The table we put together listed the distance to the site's neighbours, maximum atomic spin moment and change in volume per atom of 11 point defects in crystals that contain oxygen, all calculated with r2SCAN in VASP.

| crystal | crystal structure | defect | mean distance to neighbours (Å) | max. spin moment of an atom (μB) | change in volume (%) |
|---|---|---|---|---|---|
| MgO2 | Pa-3 | Lu-doped, cell of 48 atoms | 2.204 | 0.1 | 2.571 |
| MgTiO3 | R-3 | 12.5% Nb | 1.999 | 0.1 | 1.146 |
| Mg2SiO4 | P-3m1 | 25% In | 2.029 | 0.2 | 4.069 |
| Zn2CdO3 | R3 | P-doped, cell of 24 atoms | 2.331 | 0.3 | 4.825 |
| HfTiO4 | I4_1md | Nb-doped, cell of 36 atoms | 2.005 | 0.3 | 1.171 |
| ScTaO4 | Pc | 6.25% N | 2.210 | 0.5 | 0.406 |
| CaRhO3 | Cmcm | 5.56% N | 1.803 | 0.5 | 0.036 |
| TiO2 | Imma | 12.5% N, +3% biaxial strain in the (100) plane | 2.021 | 0.6 | 1.525 |
| YCuO2 | R-3m | Ti-doped, cell of 28 atoms | 2.101 | 0.9 | -3.404 |
| Sr2NiMoO6 | I4/m | 8.33% N | 1.832 | 1.6 | -1.035 |
| BiFeO3 | R3c | K-doped, cell of 40 atoms | 2.700 | 3.9 | -1.165 |

Crystals whose change in volume per atom was larger usually had a maximum atomic spin moment that was smaller, with some exceptions. An exception we marked was P-doped Zn2CdO3. Its change in volume per atom of 4.825 % was larger than the 1.146 % of MgTiO3 with 12.5% Nb, but its maximum atomic spin moment of 0.3 μB came out larger than the 0.1 μB of MgTiO3 with 12.5% Nb.